We report here the outward shift of the neighbours, defect formation energy and maximum shift of a host atom of 11 point defects in crystals that contain aluminium, as calculated at the r2SCAN+rVV10 level in the unnamed code.

```
crystal,crystal structure,defect,mean outward shift of neighbours (Å),defect formation energy (eV),max. shift of a host atom (Å)
TiV3Al2C2,P3m1,"Al-on-Ti antisite, cell of 32 atoms",0.00,1.75,0.01
GaAlP2,R3m,"Ga-on-Al antisite, cell of 28 atoms",-0.01,0.13,0.02
Al2NiRu,Heusler,"Ru-on-Ni antisite, cell of 32 atoms",-0.01,-0.70,0.04
Al3CoRu2,Cmmm,"Ru vacancy, cell of 23 atoms",0.00,1.77,0.04
CaAl8Au4Si,P4mm,"Au-on-Al antisite (site 1 of 4), cell of 28 atoms",0.08,-0.05,0.10
Al3NiPt,Cm,"Pt vacancy, −0.5% biaxial strain in the (11-20) plane, cell of 29 atoms",-0.04,3.36,0.13
TiNbAl6,C2/m,"Al vacancy (next to 8 Al, 3 Nb and 1 Ti), cell of 23 atoms",-0.04,3.06,0.13
AlCu,P4/mmm,"Cu vacancy, cell of 31 atoms",-0.03,-0.11,0.14
BaAlGeF,P4/nmm,"F vacancy, cell of 31 atoms",0.16,5.95,0.18
ScAlN2,P4/mmm,"Al vacancy, cell of 63 atoms",0.24,6.02,0.27
Al4In3As7,R3m,"As vacancy (site 4 of 7), cell of 41 atoms",-0.17,3.98,0.94
```

Values of the outward shift of the neighbours range from −0.17 Å for the As vacancy in Al4In3As7 to 0.24 Å for the Al vacancy in ScAlN2. The outward shift of the neighbours gives no useful indication of the defect formation energy for the crystals listed here. All defects are treated in the neutral charge state, with the elemental phases as the reservoirs for added or removed atoms.